This table holds the formation energy, mean nearest-neighbour distance and density of 20 crystals of three elements. All values were computed in SevenNet at the SevenNet-l3i5 level.

```
crystal	formation energy (eV/atom)	mean nearest-neighbour distance (Å)	density (g/cm³)
PbZrO3 (cubic perovskite)	-2.377	2.279	7.71
La5ScO9 (P3m1)	-3.376	2.356	6.21
LiMg2Au (P-3m1)	-0.382	2.781	5.61
LaPtGe (I4_1md)	-1.127	2.763	9.63
Mg5Zn2O7 (Immm)	-2.303	2.131	4.40
Ti3TaSi8 (C222)	-0.555	2.547	5.30
Hf3TiO8 (P-43m)	-3.382	1.999	9.05
Cu3AuSn4 (P-3m1)	-0.060	2.650	8.80
Zr2TiN3 (P-3m1)	-1.689	2.231	6.61
Zr6NiSn2 (P-62m)	-0.458	2.837	7.16
Zn2Sn3S5 (I4/mmm)	-0.413	2.551	4.83
Cu2SeS (P3m1)	-0.142	2.303	5.41
Y2Hf2O7 (Fd-3m)	-3.559	2.131	7.37
YMnSi (P4/nmm)	-0.611	2.599	5.17
CaTiO3 (Imma)	-3.136	2.045	3.92
TiTaO4 (P-4m2)	-2.739	1.986	7.75
PbSb2O6 (P-31m)	-1.433	2.089	6.60
TiMoN2 (Pmm2)	-1.010	2.160	6.99
NaHF2 (R-3m)	-2.285	1.446	2.08
ZrTiSe4 (P-4m2)	-0.946	2.641	5.40
```

Of the crystals in the table, LaPtGe has the highest density, 9.63 g/cm³, and NaHF2 the lowest, 2.08 g/cm³. The densities do not follow the formation energies in any clear way in these data.